# Calculated volume per atom and density for crystals of space group R-3m

For 14 crystals of space group R-3m, the volume per atom and density given here come from MACE-MPA-0 calculations run in MACE 0.3.16. Values of mean atomic mass come from the chemical formula rather than from the calculations.

```
crystal    volume per atom (Å³)  density (g/cm³)  mean atomic mass (u)
K2ZrB2O6                 13.708             3.16                 26.09
Al2FeB6                   8.163             3.95                 19.41
Al4CuRu                  16.693             4.52                 45.42
LiAgF2                   12.667             5.01                 38.20
TiVC2                     9.483             5.38                 30.71
MgCdO2                   11.578             6.05                 42.18
GeSnO2                   15.283             6.07                 55.83
K3Au3Sb2                 31.988             6.18                118.97
BaGeO3                   13.675             6.26                 51.59
Cd5Te2Se3                25.740             6.80                105.42
NiIrSi4                  14.554             6.91                 60.54
BeAu4Se6                 26.764             7.17                115.52
LiFe6Ge4                 12.983             7.35                 57.50
TaMo3                    16.312            11.93                117.20
```

K3Au3Sb2 has the largest volume per atom in the table (31.988 Å³), and Al2FeB6 has the smallest volume per atom (8.163 Å³). In general, the mean atomic mass is higher where the volume per atom is larger. The tendency does not hold for K2ZrB2O6 and MgCdO2. With a larger volume per atom (13.708 Å³ against 11.578 Å³), K2ZrB2O6 still has a lower mean atomic mass (26.09 u against 42.18 u).